Calculations with PBEsol in CP2K 2026.2 supplied the mean nearest-neighbour distance and Fermi velocity shown here for 13 crystals that contain gallium.

```
crystal  structure  mean nearest-neighbour distance (Å)  mean Fermi velocity (×10⁵ m/s)
GaFe     CsCl type                                 2.48                            2.71
TaGa3       I4/mmm                                 2.68                            3.77
HfGa       WC type                                 2.90                            3.96
GaCuTeO       P3m1                                 2.16                            4.28
LaGaGe       P-6m2                                 2.75                            4.49
SrAlGa       P-6m2                                 2.85                            4.88
LiGa         Fd-3m                                 2.67                            5.15
GaMo3         Cmmm                                 2.68                            5.48
GaInSbN         Cm                                 2.06                            5.99
LiGa2Ru    Heusler                                 2.60                            7.18
HfZn2Ga     P4/mmm                                 2.79                            7.37
GaBiN2      P4/mmm                                 2.40                            7.62
GaGe     NiAs type                                 2.71                           11.41
```

At 11.41 ×10⁵ m/s, the Fermi velocity of GaGe is the highest listed. GaFe sits at the other end with 2.71 ×10⁵ m/s. No clear relation between Fermi velocity and mean nearest-neighbour distance appears in this table.